Calculated net spin moment per atom and density of states near the Fermi level of single layers

The table lists the net spin moment per atom and density of states near the Fermi level of 9 single layers, calculated with LDA in VASP. Crystal structures were taken from earlier PBEsol relaxations.

| crystal | net moment per atom (μB) | DOS within 0.2 eV of the Fermi level (states/eV per atom) |
|---|---|---|
| Hf2VSnS8 | 0.08 | 0.370 |
| YVS6 | 0.07 | 0.379 |
| FeNiO4 | 0.33 | 0.392 |
| FeCuO4 | 0.39 | 0.448 |
| Hf2MoSnS8 | 0.00 | 0.485 |
| V3Se4S2 | 0.13 | 0.719 |
| FeRhO4 | 0.33 | 0.905 |
| NiO | 0.46 | 0.962 |
| FeBiSbTe4 | 0.51 | 1.022 |

Across the table, a higher density of states near the Fermi level and a larger net spin moment per atom generally occur together. Compared with Hf2VSnS8, Hf2MoSnS8 has a higher density of states near the Fermi level (0.485 states/eV per atom versus 0.370 states/eV per atom) and yet a smaller net spin moment per atom (0.00 μB versus 0.08 μB). Hf2MoSnS8 sits at the bottom of the net spin moment per atom range with 0.00 μB, and FeBiSbTe4 at the top with 0.51 μB.